Below, 13 crystals of space group C2 that contain sulfur are listed together with their volume per atom, lattice parameter c and density. All values were obtained from calculations with Stillinger-Weber in LAMMPS 22 Jul 2025.

\begin{tabular}{lrrr}
\hline
crystal & volume per atom (Å³) & c (Å) & density (g/cm³) \\
\hline
Hg6TeS5 & 26.4 & 8.421 & 7.8 \\
Zn2Cd4Te3S3 & 27.4 & 8.557 & 5.4 \\
Zn2Cd4TeS5 & 24.5 & 8.198 & 4.9 \\
Cd2HgTeSeS & 28.6 & 6.079 & 6.4 \\
Cd2SeS & 26.2 & 5.942 & 5.3 \\
Zn5Se2S3 & 21.2 & 8.755 & 4.6 \\
Zn6Te4SeS & 26.0 & 5.940 & 5.4 \\
CdHg5Te2Se2S2 & 28.7 & 6.086 & 7.7 \\
Cd4Hg2Te4SeS & 31.3 & 6.292 & 6.5 \\
Cd6TeS5 & 26.2 & 8.404 & 5.1 \\
Zn6TeSe3S2 & 22.8 & 8.033 & 5.0 \\
Zn6Te2Se3S & 24.2 & 8.192 & 5.2 \\
Hg6TeSe3S2 & 27.9 & 8.580 & 8.1 \\
\hline
\end{tabular}

In the present data, the volume per atom and the lattice parameter c are not related in any evident way. The lattice parameter c ranges from 5.940 Å for Zn6Te4SeS to 8.755 Å for Zn5Se2S3. Hg6TeS5 and Zn6Te4SeS have nearly the same volume per atom (26.4 Å³ and 26.0 Å³), but clearly different values of lattice parameter c (8.421 Å and 5.940 Å). Crystals that contain selenium, 9 in number, average 7.100 Å in lattice parameter c, while the remaining crystals average 8.395 Å.